## Computed density of states near the Fermi level, mean nearest-neighbour distance and formation energy of crystals of space group Cm that contain nitrogen

We calculate the density of states near the Fermi level, mean nearest-neighbour distance and formation energy of 10 crystals of space group Cm that contain nitrogen with r2SCAN, using VASP 6.6.1, and collect the results below.

| crystal | DOS within 0.2 eV of the Fermi level (states/eV per atom) | mean nearest-neighbour distance (Å) | formation energy (eV/atom) |
|---|---|---|---|
| In4AsN3 | 0.09 | 2.24 | 0.01 |
| Zr2WMoN4 | 0.29 | 2.20 | −1.01 |
| TaW2N3 | 0.42 | 2.19 | −0.56 |
| Ta4VCN4 | 0.39 | 2.17 | −1.13 |
| W3Mo2N5 | 0.50 | 2.17 | −0.29 |
| Ta5NbN3 | 0.33 | 2.15 | −1.05 |
| AlGa2As2N | 0.02 | 2.11 | −0.47 |
| Ta3NbN5 | 0.17 | 2.11 | −1.29 |
| WMoP3N | 0.17 | 2.04 | −0.31 |
| VWN | 0.70 | 2.01 | −0.61 |

These results do not tie the mean nearest-neighbour distance to the formation energy in any consistent way. Splitting the table, the 4 crystals that contain tantalum give a mean formation energy of −1.01 eV/atom, the remaining ones −0.45 eV/atom.